This brief covers 15 crystals that contain antimony. For each, it gives shear modulus, mean nearest-neighbour distance, bulk modulus and density. The values come from MACE-MPA-0 calculations run in MACE 0.3.16.

| crystal | structure | shear modulus (GPa) | mean nearest-neighbour distance (Å) | bulk modulus (GPa) | density (g/cm³) |
|---|---|---|---|---|---|
| Na6SbPS8 | P-4 | 4.8 | 2.4786 | 22.10 | 2.46 |
| Li4Sc2BiSbS8 | P-1 | 25.2 | 2.6375 | 47.59 | 3.71 |
| B4SbAsP2 | Cm | 67.8 | 2.0280 | 151.50 | 4.52 |
| Al4BiSb3 | Pmm2 | 22.6 | 2.7003 | 52.15 | 4.62 |
| GaAlSb2 | F-43m | 25.7 | 2.6858 | 51.57 | 4.73 |
| Al2GaIn3Sb6 | P-4m2 | 20.5 | 2.7389 | 45.59 | 5.05 |
| AlIn3Sb3P | Pmm2 | 20.4 | 2.6442 | 46.77 | 5.08 |
| GaB3Sb3P | R3m | 35.8 | 2.1690 | 97.13 | 5.52 |
| Ba2SbPO6 | Fm-3m | 48.4 | 2.0661 | 129.21 | 6.28 |
| BiSb6As | R3m | 12.5 | 2.8656 | 33.03 | 6.60 |
| SbO | Pm-3m | 28.3 | 2.3378 | 120.39 | 6.71 |
| CsSbO3 | cubic perovskite | 71.5 | 2.2680 | 93.36 | 6.84 |
| ScNbGa2Sb2 | Amm2 | 44.2 | 2.8132 | 91.43 | 7.20 |
| InPd2Sb | Pmma | 23.0 | 2.7636 | 83.14 | 8.92 |
| Ag3Pd3Sb2 | I-4m2 | 20.8 | 2.8705 | 98.79 | 10.14 |

The trend is positive. A higher shear modulus usually comes with a higher bulk modulus. GaAlSb2 and Ag3Pd3Sb2 form an exception. GaAlSb2 has a higher shear modulus (25.7 GPa against 20.8 GPa). Its bulk modulus is lower all the same (51.57 GPa against 98.79 GPa). At the top of the shear modulus range is CsSbO3, with 71.5 GPa. At the bottom is Na6SbPS8, with 4.8 GPa. The results do not establish that every crystal can be made. Some exist only on paper.